Poisson's ratio and elastic constant C44 computed for crystals of three elements

Listed below are the Poisson's ratio and elastic constant C44 of 9 crystals of three elements. All values were calculated with PET-MAD-S 1.6 using UPET.

```
crystal  structure  Poisson's ratio  C44 (GPa)
InAuSb2        R3m             0.43       7.67
CuSbS2        P3m1             0.35      21.33
Mg3SeS2      I-4m2             0.34      28.94
GaInSb2      P-4m2             0.27      31.63
Al5As4P        R3m             0.25      35.81
NaSnN       P6_3mc             0.16      44.15
MgCuP       P4/nmm             0.28      62.46
InBiN2      P4/mmm             0.27      84.68
AlWBi         I4mm             0.23      90.45
```

Among the crystals listed, the Poisson's ratio is highest for InAuSb2 at 0.43 and lowest for NaSnN at 0.16. A tendency is seen for the Poisson's ratio to be lower in crystals whose elastic constant C44 is higher. An exception is MgCuP: its elastic constant C44 is higher than that of Al5As4P (62.46 GPa against 35.81 GPa), yet its Poisson's ratio is higher (0.28 against 0.25). Crystals that contain antimony, 3 in number, have a mean Poisson's ratio of 0.35. For the others the mean is 0.26.